# The maximum atomic spin moments of crystals that contain manganese

None of the values in this table are measured. The maximum atomic spin moments of these 8 crystals that contain manganese come from PBEsol calculations carried out in SIESTA. The structures used here had already been relaxed with another method, r2SCAN. One column is not a result of the calculations at all: the mean atomic mass is given by the formula.

\begin{tabular}{lrrr}
\hline
crystal & structure & mean atomic mass (u) & max. spin moment of an atom (μB) \\
\hline
Nb2MnCo3 & P6\_3/mmc & 69.59 & 1.602 \\
Li2Mn3GaO8 & R-3m & 26.89 & 2.467 \\
Mn3CdGe2 & P6/mmm & 70.41 & 2.650 \\
LaMnO3 & Pnma & 48.37 & 3.530 \\
K2MnS2 & Ibam & 39.45 & 4.451 \\
Rb2MnS2 & Ibam & 58.00 & 4.472 \\
Cs2MnS2 & Ibam & 76.98 & 4.486 \\
MnGeO3 & R3c & 35.11 & 4.503 \\
\hline
\end{tabular}

If we sort the table by maximum atomic spin moment, MnGeO3 comes out on top with 4.503 μB and Nb2MnCo3 at the bottom with 1.602 μB. In this table there is no clear relation between maximum atomic spin moment and mean atomic mass.